Maximum zone-centre phonon frequency without LO shift and mean nearest-neighbour distance for a set of crystals of space group R-3m

For 10 crystals of space group R-3m, the maximum zone-centre phonon frequency without LO shift and mean nearest-neighbour distance given here were calculated with r2SCAN, using VASP 6.6.1.

| crystal | max. phonon at Γ, no LO shift (cm⁻¹) | mean nearest-neighbour distance (Å) |
|---|---|---|
| TaVO4 | 698 | 2.07 |
| GaSb | 246 | 2.57 |
| MgSn | 260 | 3.01 |
| CdPbTe2 | 114 | 3.11 |
| Au | 117 | 2.89 |
| BaZrN2 | 579 | 2.42 |
| YGaN2 | 605 | 2.26 |
| CdHgO2 | 649 | 2.08 |
| CsAsF6 | 692 | 1.93 |
| CuCrO2 | 709 | 1.88 |

Crystals with a higher maximum zone-centre phonon frequency without LO shift mostly have a smaller mean nearest-neighbour distance. Not every pair follows the pattern. For TaVO4 and CsAsF6, the maximum zone-centre phonon frequencies without LO shift are 698 cm⁻¹ and 692 cm⁻¹, so TaVO4 has the higher maximum zone-centre phonon frequency without LO shift, yet the mean nearest-neighbour distances are 2.07 Å and 1.93 Å, and the mean nearest-neighbour distance of TaVO4 is the larger one.